This entry gives the calculated Poisson's ratio and transverse speed of sound for 7 crystals that contain strontium, obtained with MACE-MPA-0 in MACE 0.3.16.

| crystal | structure | Poisson's ratio | transverse speed of sound (km/s) |
|---|---|---|---|
| SrI2 | fluorite | 0.4118 | 1.03 |
| SrZrCO | P3m1 | 0.3848 | 2.27 |
| SrHfZnCd3Sb4 | Pm | 0.3604 | 1.40 |
| SrLi8CdB4O12 | P2/m | 0.3142 | 3.25 |
| BaSrZrTiO6 | F-43m | 0.2916 | 3.72 |
| BaSrCuTeO2 | P4mm | 0.2717 | 2.33 |
| Sr2GaSbO6 | P4/mmm | 0.2420 | 3.80 |

At 0.4118, the Poisson's ratio of SrI2 is the highest in the table. The lowest Poisson's ratio belongs to Sr2GaSbO6, with 0.2420. A higher Poisson's ratio generally goes along with a lower transverse speed of sound in this table, although the trend is not strict. One exception involves SrZrCO and SrHfZnCd3Sb4. The Poisson's ratio of SrZrCO (0.3848) exceeds that of SrHfZnCd3Sb4 (0.3604), while its transverse speed of sound (2.27 km/s) is higher than that of SrHfZnCd3Sb4 (1.40 km/s).

These calculations say nothing about whether every crystal listed here can be made, and some are known only on paper.